For 8 point defects in crystals that contain silicon, the maximum shift of a host atom and outward shift of the neighbours were computed at the Tersoff level with LAMMPS. The values are given in the table.

| crystal | crystal structure | defect | max. shift of a host atom (Å) | mean outward shift of neighbours (Å) |
|---|---|---|---|---|
| Si5Ge7 | Cm | Si vacancy (site 1 of 5), cell of 35 atoms | 0.2 | 0.1 |
| Si5Ge3 | P-43m | Si vacancy (next to 3 Ge and 1 Si), cell of 31 atoms | 0.3 | 0.2 |
| SiO2 | Ima2 | O vacancy (site 2 of 3), cell of 35 atoms | 0.4 | -0.3 |
| Si3Ge5 | Pmm2 | Ge vacancy (site 3 of 4), +0.75% biaxial strain in the (100) plane, cell of 31 atoms | 0.2 | 0.2 |
| SiGe7 | P3m1 | Si-on-Ge antisite (site 7 of 7), cell of 32 atoms | 0.0 | 0.0 |
| SiGe2 | P3m1 | Ge-on-Si antisite (site 1 of 2), cell of 24 atoms | 0.0 | 0.0 |
| SiGe | P-6m2 | Si vacancy (next to 1 Ge and 3 Si), cell of 31 atoms | 0.8 | 0.6 |
| Si15Ge | P3m1 | Si vacancy (site 13 of 15), cell of 47 atoms | 0.6 | -0.1 |

Among these crystals, the outward shift of the neighbours was largest for the Si vacancy in SiGe, with 0.6 Å, and smallest for the O vacancy in SiO2, with -0.3 Å. The values gave no indication of a clear link between the maximum shift of a host atom and the outward shift of the neighbours.